**Maximum atomic spin moment and gap between filled and empty levels across point defects in crystals that contain lithium**

Here we have 16 point defects in crystals that contain lithium, and for each one the table lists the maximum atomic spin moment and gap between filled and empty levels, all calculated with r2SCAN in GPAW 26.7.0. One thing to keep in mind is that the structures were relaxed beforehand with a different method, PBE.

| crystal | crystal structure | defect | max. spin moment of an atom (μB) | gap between filled and empty levels (eV) |
|---|---|---|---|---|
| LiBeAs | P4/nmm | As vacancy, cell of 47 atoms | 0.025 | 0.0 |
| CsLiBr2 | P4/nmm | Br vacancy (6-fold site), cell of 31 atoms | 0.028 | 0.7 |
| NaLiN2O6 | R-3 | Cd-doped, cell of 40 atoms | 0.060 | 0.2 |
| Li3PO4 | Pmn2_1 | Li vacancy (site 1 of 2), cell of 31 atoms | 0.096 | 0.0 |
| LiScCoH5 | P4/nmm | Hf-doped, cell of 32 atoms | 0.234 | 0.0 |
| LiF | I4/mmm | H interstitial, +0.5% biaxial strain in the (001) plane, cell of 33 atoms | 0.260 | 3.6 |
| Li4SeS | R-3m | N-doped, cell of 24 atoms | 0.280 | 0.2 |
| Li2ZrWO6 | R3 | 16.7% N | 0.284 | 0.5 |
| NaLiTaNbO6 | C2 | Cu interstitial, cell of 31 atoms | 0.303 | 0.0 |
| Li2Se | Immm | F interstitial, +0.5% biaxial strain in the (110) plane, cell of 25 atoms | 0.307 | 0.3 |
| Li16Nb2N8O | R-3 | N vacancy (site 1 of 2), cell of 26 atoms | 0.329 | 0.0 |
| Li2CuO2 | Immm | 25% F | 0.350 | 0.1 |
| Li3BrCl2 | P3m1 | Te-doped, cell of 48 atoms | 0.356 | 0.0 |
| LiScBi2O7 | C2 | 14.3% N | 0.411 | 0.7 |
| LiYS2 | R-3m | 25% Ti | 0.756 | 0.3 |
| Li4IN | R-3m | 25% Ni | 0.822 | 0.0 |

Knowing the gap between filled and empty levels of one of these crystals wouldn't let us guess its maximum atomic spin moment with any confidence. Of all the crystals here, Li4IN with 25% Ni gives the largest maximum atomic spin moment, 0.822 μB, and the As vacancy in LiBeAs the smallest maximum atomic spin moment, 0.025 μB.